Effective electron mass and band gap in a set of crystals that contain aluminium

For 16 crystals that contain aluminium, the effective electron mass and band gap were calculated with AM05 using SIESTA 5.4.2, and the results are given below. All structures used here had first been relaxed with PBEsol.

```
crystal               structure  electron mass (mₑ)  band gap (eV)
Al2InSb2As                I-4m2                 0.1          0.462
Al2GaSb2As                I-4m2                 0.1          0.495
Al2Ga3InAs4N2                Cm                 0.1          0.821
AlGa2In3N6                 P31m                 0.1          0.671
Al2Ga3InAs2N4                P1                 0.1          1.319
Al3Ga3As5P                   Cm                 0.1          1.405
AlGa6As4P3                  R3m                 0.2          1.055
AlInO3                      R3c                 0.3          2.423
Al2BP3                    I-4m2                 0.3          0.768
ScAlGaInO6                   R3                 0.3          3.071
GaAl3N4                    C2/m                 0.4          2.905
YAlO3          cubic perovskite                 0.4          2.809
Y3AlO6                       R3                 0.6          4.674
CaHfAl2O6                  Imm2                 1.1          4.118
BaAlGaH2O3                P-62c                 1.1          2.688
BaHfAl2O6                  Imm2                 1.4          3.796
```

The largest band gap belongs to Y3AlO6, at 4.674 eV, while Al2InSb2As has the smallest, at 0.462 eV. Crystals with a larger band gap mostly have a larger effective electron mass as well. Al3Ga3As5P and Al2BP3 break the pattern. The band gap is 1.405 eV for Al3Ga3As5P and 0.768 eV for Al2BP3, yet the effective electron mass of Al3Ga3As5P, 0.1 mₑ, is smaller than the 0.3 mₑ of Al2BP3. Taking the 7 crystals that contain oxygen separately, their mean band gap is 3.368 eV, compared with 1.100 eV for the remaining crystals.